Calculated volume per atom, net spin moment per atom and degree of spin polarisation near the Fermi level for crystals that contain platinum

For 15 crystals that contain platinum, volume per atom, net spin moment per atom and degree of spin polarisation near the Fermi level were calculated with PBE, using VASP 6.6.1. The table gives the results. The formula alone gives the mean atomic mass. It is not an output of the calculations.

| crystal | structure | volume per atom (Å³) | mean atomic mass (u) | net moment per atom (μB) | degree of spin polarisation (%) |
|---|---|---|---|---|---|
| Fe5Ni3Pt2 | R-3m | 12.8 | 85 | 1.740 | 77.82 |
| CoCu6Pt | P-6m2 | 12.5 | 79 | 0.194 | 60.66 |
| CoAuPtSn | F-43m | 16.7 | 142 | 0.424 | 59.96 |
| Co3Cu2Pt2 | I4/mmm | 12.7 | 99 | 0.817 | 58.67 |
| Fe2Co3Pt3 | Pmmm | 13.1 | 109 | 1.516 | 55.61 |
| MnFe4Pd3Pt2 | Pm | 14.1 | 99 | 1.746 | 52.54 |
| GaFeNiPt | F-43m | 13.5 | 95 | 0.824 | 50.81 |
| Fe3Ni3Pt2 | Pmmm | 12.6 | 92 | 1.433 | 49.45 |
| Fe2NiPt | Pmmm | 12.7 | 91 | 1.623 | 48.71 |
| Co3Pd2Pt2 | I4/mmm | 13.6 | 111 | 0.922 | 45.66 |
| Fe2Pd3Pt3 | P4mm | 14.8 | 127 | 1.084 | 40.18 |
| MnInPt | P6_3/mmc | 17.5 | 122 | 1.318 | 34.89 |
| Fe2Ni5Pt3 | P4/mmm | 12.7 | 99 | 0.917 | 32.66 |
| FePtB2 | Amm2 | 9.5 | 68 | 0.319 | 13.14 |
| GdZn2AgPt2 | Imm2 | 17.6 | 131 | 1.185 | 12.04 |

Crystals with a larger volume per atom mostly have a higher mean atomic mass as well. Fe5Ni3Pt2 and Co3Cu2Pt2 go against this. Fe5Ni3Pt2 has the larger volume per atom (12.8 Å³ against 12.7 Å³), yet its mean atomic mass is lower: 85 u against 99 u. Split the table into the 9 crystals that contain iron and the rest. The mean volume per atom is 12.9 Å³ in the first group and 15.1 Å³ in the second. GdZn2AgPt2 has the largest volume per atom in the table, 17.6 Å³. FePtB2 has the smallest, 9.5 Å³.